# Calculated Young's modulus, longitudinal speed of sound and elastic constant C11 of crystals of two elements

We calculated the Young's modulus, longitudinal speed of sound and elastic constant C11 of 9 crystals of two elements with optB88-vdW in CP2K 2026.2. The table collects the results.

\begin{tabular}{lrrrr}
\hline
crystal & structure & Young's modulus (GPa) & longitudinal speed of sound (km/s) & C11 (GPa) \\
\hline
TaN & NiAs type & 506.5 & 6.3 & 526.96 \\
TaP & WC type & 308.6 & 5.8 & 289.68 \\
BaB6 & Pm-3m & 300.5 & 8.6 & 373.20 \\
PtP2 & Pa-3 & 287.9 & 6.1 & 384.94 \\
TaAs & WC type & 256.6 & 5.1 & 236.77 \\
RuSe2 & Pa-3 & 220.6 & 5.7 & 294.73 \\
CoSi2 & fluorite & 158.9 & 7.0 & 217.64 \\
YH2 & fluorite & 138.4 & 6.2 & 141.54 \\
CdSe & rock salt & 76.2 & 3.9 & 110.45 \\
\hline
\end{tabular}

In the table, the highest elastic constant C11 belongs to TaN (526.96 GPa) and the lowest elastic constant C11 to CdSe (110.45 GPa). The crystals with a higher Young's modulus mostly also have a higher elastic constant C11. Against this tendency, TaP has a higher Young's modulus than PtP2 (308.6 GPa and 287.9 GPa) and still a lower elastic constant C11 (289.68 GPa and 384.94 GPa).